Calculations with r2SCAN+rVV10 in the unnamed code give the density of states near the Fermi level and volume per atom shown here. The set holds 17 crystals that contain nickel.

| crystal | structure | DOS within 0.2 eV of the Fermi level (states/eV per atom) | volume per atom (Å³) |
|---|---|---|---|
| PrNi2Sb2 | I4/mmm | 1.35 | 20.1 |
| CrNi4 | I4/m | 1.18 | 10.4 |
| ThNi2 | cubic Laves | 0.98 | 15.8 |
| Fe2Ni | antifluorite | 0.78 | 13.5 |
| PrNi2Si2 | I4/mmm | 0.73 | 15.4 |
| Fe2CoNi | Imm2 | 0.72 | 11.2 |
| Mn6AlNi | Pm-3 | 0.60 | 14.2 |
| NiRuGe | P4/nmm | 0.53 | 13.0 |
| TiAlNiCu | F-43m | 0.48 | 12.8 |
| NiCu2Pb | Heusler | 0.44 | 14.2 |
| AlNi | CsCl type | 0.41 | 11.7 |
| NiCu2Sn | Heusler | 0.40 | 13.3 |
| In3Ni2 | P-3m1 | 0.31 | 17.4 |
| NiGe | Pnma | 0.29 | 13.1 |
| Al3NiRhRu | P4mm | 0.26 | 12.7 |
| AlNi2Cu | P4/mmm | 0.25 | 11.1 |
| NiIrSi4 | R-3m | 0.18 | 14.1 |

PrNi2Sb2 has the highest density of states near the Fermi level in the table, at 1.35 states/eV per atom. NiIrSi4 has the lowest density of states near the Fermi level, at 0.18 states/eV per atom. Knowing the density of states near the Fermi level of a crystal here does not help predict its volume per atom. PrNi2Si2 and Fe2CoNi have nearly the same density of states near the Fermi level, 0.73 states/eV per atom and 0.72 states/eV per atom. Their volume per atom differs clearly: 15.4 Å³ against 11.2 Å³.